### A table of work function, mean nearest-neighbour distance, density of states near the Fermi level and surface energy for films with (110) faces

For 9 films with (110) faces I computed the work function, mean nearest-neighbour distance, density of states near the Fermi level and surface energy with PBEsol in VASP. The table gives the results.

```
crystal	crystal structure	film	work function (eV)	mean nearest-neighbour distance (Å)	DOS within 0.2 eV of the Fermi level (states/eV per atom)	surface energy (J/m²)
HfTiN(110)	Pmn2_1	8.0 Å	3.145	2.07	1.04	2.68
BeNi(110)	CsCl type	5.5 Å	5.148	2.21	0.43	2.60
FeCo2Ge(110)	Heusler	4.0 Å	4.728	2.35	0.88	1.98
NiPtSiGe(110)	Pmm2	9.5 Å	4.884	2.36	0.23	0.77
FeNi2(110)	Pmmm	4.0 Å	5.026	2.38	1.11	2.32
TiAlNi2(110)	Heusler	6.2 Å	4.250	2.44	0.63	2.02
NbAlRu2(110)	P4/mmm	4.4 Å	4.656	2.56	1.03	2.48
Eu2TeS(110)	P4/mmm	6.1 Å	3.118	2.91	2.96	0.38
NaBi(110)	P4/mmm	4.8 Å	2.922	3.20	0.33	0.29
```

The surface energy ranges from 0.29 J/m² for NaBi(110) to 2.68 J/m² for HfTiN(110). As a tendency, the crystals whose surface energy is higher have a smaller mean nearest-neighbour distance. This does not hold for NbAlRu2(110) and FeCo2Ge(110). With 2.48 J/m² against 1.98 J/m², NbAlRu2(110) has the higher surface energy, yet its mean nearest-neighbour distance is larger: 2.56 Å against 2.35 Å. I also see the tendency broken for TiAlNi2(110) against NiPtSiGe(110). With 2.02 J/m², TiAlNi2(110) has a higher surface energy than NiPtSiGe(110) (0.77 J/m²), while its mean nearest-neighbour distance (2.44 Å) is larger than that of NiPtSiGe(110) (2.36 Å).